We collect here the maximum atomic spin moment, band gap and mean nearest-neighbour distance of 7 crystals that contain magnesium. r2SCAN calculations in the unnamed code provide every value.

| crystal | max. spin moment of an atom (μB) | band gap (eV) | mean nearest-neighbour distance (Å) |
|---|---|---|---|
| Mg2ZnCuO4 (Pm) | 0.6 | 0.000 | 1.94 |
| MgRuO3 (R3c) | 1.1 | 0.000 | 1.98 |
| MgCd2NiO4 (P3m1) | 1.6 | 0.000 | 2.03 |
| MgCd2CoO4 (P3m1) | 2.4 | 0.000 | 2.03 |
| Mg4CuO5 (I4/m) | 0.7 | 0.000 | 2.09 |
| MgMnSe2 (P-4m2) | 4.3 | 2.912 | 2.55 |
| CaNdMg4 (F-43m) | 3.7 | 0.000 | 3.27 |

At the top of the range in mean nearest-neighbour distance stands CaNdMg4 with 3.27 Å. At the bottom stands Mg2ZnCuO4 with 1.94 Å. As a rule, the crystals with the larger maximum atomic spin moment also show the larger mean nearest-neighbour distance. Compare MgCd2NiO4 with Mg4CuO5: the maximum atomic spin moment of MgCd2NiO4, 1.6 μB, exceeds that of Mg4CuO5, 0.7 μB, yet the mean nearest-neighbour distance of MgCd2NiO4, 2.03 Å, is smaller than the 2.09 Å of Mg4CuO5.